Computed maximum atomic spin moment, volume per atom and formation energy of crystals of space group Cm

For 8 crystals of space group Cm, the maximum atomic spin moment, volume per atom and formation energy were calculated at the PBE level in VASP. The results are tabulated below. The mean atomic mass was not a result of the calculations. It followed from the chemical formula.

```
crystal     mean atomic mass (u)  max. spin moment of an atom (μB)  volume per atom (Å³)  formation energy (eV/atom)
MnZnCd2S4                     59                              4.28                  23.5                      -0.638
Zr3V9Ge10                     66                              0.70                  15.3                      -0.490
GdYIn2O6                      57                              6.77                  14.7                      -2.468
YAl5Fe2Cu5                    50                              1.92                  14.4                      -0.235
VMn2BiO7                      44                              3.60                  12.6                      -1.765
Sc3MnBC3                      30                              2.04                  11.8                      -0.467
Sc3FeBC3                      30                              1.12                  11.6                      -0.458
TiCrCN                        31                              1.93                   9.3                      -0.764
```

YAl5Fe2Cu5 came out with the highest formation energy, -0.235 eV/atom. At the other end, GdYIn2O6 gave -2.468 eV/atom. In most cases, the crystals with the larger maximum atomic spin moment showed the lower formation energy. Against the tendency, YAl5Fe2Cu5 shows a larger maximum atomic spin moment than Zr3V9Ge10 (1.92 μB vs. 0.70 μB), while its formation energy is higher (-0.235 eV/atom vs. -0.490 eV/atom).